We calculated shear modulus and band gap for 10 crystals that contain zinc. The runs used PBE in GPAW 26.7.0. Results are in the table.

| crystal | structure | shear modulus (GPa) | band gap (eV) |
|---|---|---|---|
| MgZnF4 | Cmmm | 39.5 | 4.81 |
| ZnBeS2 | P3m1 | 43.1 | 3.10 |
| Zn3Be3Se2S4 | Cm | 41.7 | 2.85 |
| Mg3ZnO4 | P-43m | 45.4 | 2.67 |
| ZnGeP2 | I-42d | 48.7 | 1.14 |
| ZnCdTe2 | I-42d | 17.7 | 0.82 |
| LiZnAs | half-Heusler | 40.2 | 0.54 |
| YZn | CsCl type | 33.5 | 0.00 |
| LuZnAlPd | F-43m | 21.3 | 0.00 |
| LiZnFe2As2 | P4mm | 50.4 | 0.00 |

The shear modulus of LiZnFe2As2 is the highest in the set (50.4 GPa). The shear modulus of ZnCdTe2 is the lowest (17.7 GPa). There is no clear trend between the band gap and the shear modulus here.